This table contains calculated values of band gaps for 10 crystals that contain strontium. The calculations used PBEsol and were carried out in the unnamed plane-wave code. The column for mean atomic mass is derived from the composition alone.

| crystal | structure | mean atomic mass (u) | band gap (eV) |
|---|---|---|---|
| BaSrZr2O6 | Imm2 | 50 | 3.5 |
| SrCaMg2O8 | P-1 | 25 | 3.0 |
| SrCaHfTiO6 | Pmm2 | 45 | 2.8 |
| SrTi2PbO6 | Amm2 | 49 | 2.2 |
| BaNa3Sr2P3 | Amm2 | 53 | 1.2 |
| Sr2MnPbO6 | P-3m1 | 53 | 0.4 |
| SrCa4 | I4/m | 50 | 0.0 |
| SrCdSi | P-6m2 | 76 | 0.0 |
| SrSi | Cmcm | 58 | 0.0 |
| BaSrCuO3 | Pmmm | 56 | 0.0 |

Band gap and mean atomic mass tend to move in opposite directions in this table. Compare BaSrZr2O6 (band gap 3.5 eV, mean atomic mass 50 u) with SrCaHfTiO6 (band gap 2.8 eV, mean atomic mass 45 u). Here the crystal with the larger band gap has the higher mean atomic mass.